For 12 crystals that contain hafnium, the mean nearest-neighbour distances were calculated with PET-MAD-S 1.6+D3(BJ) in UPET and collected in the table below. Unlike the other columns, the mean atomic mass came directly from the formula of each crystal.

| crystal | mean atomic mass (u) | mean nearest-neighbour distance (Å) |
|---|---|---|
| HfPdSi (Pnma) | 104 | 2.55 |
| ZrHf2Se6 (C2/m) | 102 | 2.66 |
| HfSnSe4 (C2/m) | 102 | 2.68 |
| HfSnSe2S2 (P3m1) | 87 | 2.60 |
| BaHfN2 (R3m) | 86 | 2.13 |
| HfSnS4 (P2/m) | 71 | 2.55 |
| Hf2TiS6 (C2/m) | 66 | 2.48 |
| ZrHf3O8 (P-42m) | 63 | 2.06 |
| ZrHfO4 (P2_1) | 56 | 2.06 |
| Zr3HfO8 (Cmmm) | 48 | 2.09 |
| HfTi3O8 (Cm) | 38 | 1.87 |
| HfTi3O8 (Cmmm) | 38 | 1.96 |

- Of all entries, HfSnSe4 had the largest mean nearest-neighbour distance, at 2.68 Å, and HfTi3O8 (Cm) the smallest, at 1.87 Å.
- In most pairs of crystals, the one with the higher mean atomic mass also had the larger mean nearest-neighbour distance.
- An example that did not follow was HfPdSi against ZrHf2Se6. The mean atomic mass was 104 u for HfPdSi and 102 u for ZrHf2Se6, yet the mean nearest-neighbour distance of HfPdSi (2.55 Å) was smaller than that of ZrHf2Se6 (2.66 Å).